# Band gap and mean nearest-neighbour distance of crystals that contain chlorine

For this table we took 15 crystals that contain chlorine and ran PBE calculations in VASP to get their band gap and mean nearest-neighbour distance. The mean atomic mass column came from the formulas, not from the calculations.

\begin{tabular}{lrrrr}
\hline
crystal & structure & band gap (eV) & mean atomic mass (u) & mean nearest-neighbour distance (Å) \\
\hline
Cs2BrCl & C2/m & 4.42 & 95.29 & 3.586 \\
ScAlCl6 & R-3 & 3.00 & 35.58 & 2.371 \\
Na3CuCl4 & P-43m & 1.79 & 34.29 & 2.496 \\
SrAgSeCl & P4/nmm & 1.08 & 77.48 & 2.870 \\
Cs2SnPbI3Cl3 & Pmmm & 1.07 & 107.88 & 3.173 \\
Cs2SnI3Cl3 & R3m & 1.00 & 96.84 & 2.944 \\
Cu6TeSCl2 & C2 & 0.68 & 61.18 & 2.321 \\
FePCl & Pmn2\_1 & 0.61 & 40.76 & 2.230 \\
Zn3Ge3P4Cl4 & Imm2 & 0.28 & 48.55 & 2.418 \\
Tl2Ag2AsCl & Pmn2\_1 & 0.00 & 122.48 & 2.688 \\
Sn2SbCl & R-3m & 0.00 & 98.66 & 3.103 \\
Mg2CdPI2Cl & P4/mmm & 0.00 & 68.75 & 2.843 \\
Sr2Sn2As3Cl3 & Cm & 0.00 & 74.38 & 2.801 \\
SmY2ClO4 & P4/mmm & 0.00 & 53.45 & 2.373 \\
NaHgCl2 & P4/mmm & 0.00 & 73.62 & 2.846 \\
\hline
\end{tabular}

For Cs2BrCl and Cs2SnI3Cl3 the mean atomic mass was practically the same (95.29 u and 96.84 u), while the band gap was not, with 4.42 eV for Cs2BrCl and 1.00 eV for Cs2SnI3Cl3. Between mean atomic mass and band gap we found no clear relation in this table. Whether each of these crystals can be made was not something these calculations could answer, and some of them exist only on paper.